This table covers 14 films that contain indium. Listed are work function and surface energy, calculated at the PBEsol level with SIESTA.

| crystal | crystal structure | film | work function (eV) | surface energy (J/m²) |
|---|---|---|---|---|
| GaIn4Te5(100) | C2/m | 6.2 Å | 4.064 | 0.4 |
| InPb(010) | C2/m | 6.9 Å | 3.721 | 0.5 |
| In2Sn(010) | C2/m | 5.0 Å | 4.006 | 0.5 |
| InAgBi(100) | Imm2 | 4.8 Å | 3.751 | 0.6 |
| Mg4InSb(11-20) | R-3m | 7.1 Å | 3.505 | 0.7 |
| In4NiAg(100) | I422 | 10.0 Å | 3.732 | 0.8 |
| InPtSn(010) | Pmmn | 6.8 Å | 4.342 | 1.0 |
| LaInCu2(110) | Heusler | 7.2 Å | 2.953 | 1.3 |
| Sc2In(11-20) | P6_3/mmc | 7.5 Å | 3.390 | 1.4 |
| Hf2In5(100) | P4/mbm | 10.2 Å | 3.601 | 1.4 |
| InPd3(100) | I4/mmm | 6.1 Å | 4.632 | 1.7 |
| Ti2InN3(10-10) | P-3m1 | 8.0 Å | 3.614 | 1.8 |
| BeInN(001) | Cmce | 10.1 Å | 4.413 | 1.9 |
| ScAlInN3(11-20) | P3m1 | 4.7 Å | 4.215 | 2.6 |

No clear link between work function and surface energy appears in these data.